This table gathers calculated values of distance to the site's neighbours, maximum gap near the Fermi level and change in volume per atom for 9 point defects in crystals that contain selenium. The calculations used PBE+D3(BJ) and were run in VASP.

\begin{tabular}{lrrrrr}
\hline
crystal & crystal structure & defect & mean distance to neighbours (Å) & max. gap near the Fermi level (eV) & change in volume (\%) \\
\hline
W2Mo2Se3S5 & P3m1 & 11.1\% Sb & 2.79 & 0.6 & 0.67 \\
Al2SeS & P3m1 & As-doped, cell of 48 atoms & 2.42 & 0.7 & 0.38 \\
Sn3Se4S2 & P3m1 & Br-doped, cell of 36 atoms & 2.89 & 0.4 & 0.36 \\
W3SeS5 & Cm & Ta-doped, cell of 27 atoms & 2.46 & 0.8 & -0.04 \\
WSeS & P-6m2 & Mo-doped, cell of 24 atoms & 2.42 & 0.8 & -0.08 \\
Bi2Sb2Te3Se3 & R3m & Pb-doped, cell of 30 atoms & 3.04 & 0.3 & -0.51 \\
Bi3Te2Se & P3m1 & P-doped, cell of 36 atoms & 2.77 & 0.3 & -0.93 \\
Sb4Te3Se3 & P1 & As-doped, cell of 30 atoms & 2.93 & 0.2 & -2.35 \\
GaInSe2 & P6\_3mc & 25\% P, −1.5\% biaxial strain in the (0001) plane & 2.30 & 0.2 & -3.97 \\
\hline
\end{tabular}

For the 5 crystals that contain sulfur, the maximum gap near the Fermi level averages 0.7 eV. The other crystals average 0.2 eV. Crystals with a larger maximum gap near the Fermi level tend to have a larger change in volume per atom as well. Compare Ta-doped W3SeS5 and W2Mo2Se3S5 with 11.1% Sb: the maximum gap near the Fermi level is larger for Ta-doped W3SeS5 (0.8 eV against 0.6 eV), while the change in volume per atom of Ta-doped W3SeS5 is smaller (-0.04 % against 0.67 %).